Crystals that contain boron: band gaps

The table lists the band gaps of 11 crystals that contain boron, calculated with G0W0@PBE in ABINIT. The calculations start from structures already relaxed with PBE. The mean atomic mass does not come from the calculations. It follows from the formula.

```
crystal      structure  mean atomic mass (u)  band gap (eV)
BN         zinc blende                    12          6.092
BSb        zinc blende                    66          1.201
GaBPN             P3m1                    31          1.334
AlB2SbP2          P3m1                    39          1.077
AlBN2            P-4m2                    16          4.472
B3SbAsP           P3m1                    43          1.029
AlBN2             P3m1                    16          5.576
BP         zinc blende                    21          1.990
ScBN2             P3m1                    21          2.811
BN            wurtzite                    12          6.834
Al2BSb2As         P3m1                    64          0.571
```

Al2BSb2As shows the smallest band gap, 0.571 eV, and BN (wurtzite) the largest, 6.834 eV. The band gap and the mean atomic mass largely move in opposite directions. BSb breaks the pattern relative to B3SbAsP. Its band gap is larger (1.201 eV against 1.029 eV), and still its mean atomic mass is higher (66 u against 43 u).